Listed below are 6 crystals that contain iridium with their Poisson's ratio, density, Debye temperature and bulk modulus. These are calculated values, obtained with GFN1-xTB in tblite.

| crystal | Poisson's ratio | density (g/cm³) | elastic Debye temperature (K) | bulk modulus (GPa) |
|---|---|---|---|---|
| Co3IrSi4 (R3) | 0.34 | 8.09 | 404.91 | 172 |
| IrRu3O8 (C2/m) | 0.33 | 8.00 | 434.81 | 172 |
| IrRu3O8 (Cmmm) | 0.33 | 8.00 | 439.84 | 172 |
| Ir7W (Fm-3m) | 0.26 | 20.80 | 330.54 | 221 |
| Ir7Sb (Fm-3m) | 0.25 | 21.51 | 337.10 | 217 |
| TiIr7 (Fm-3m) | 0.22 | 19.34 | 351.11 | 192 |

- The Poisson's ratio ranges from 0.22 for TiIr7 to 0.34 for Co3IrSi4.
- There is a general tendency for the Poisson's ratio to be lower where the bulk modulus is higher.
- An exception can be seen in Ir7W, whose bulk modulus (221 GPa) is higher than that of TiIr7 (192 GPa), while its Poisson's ratio (0.26) is higher than that of TiIr7 (0.22).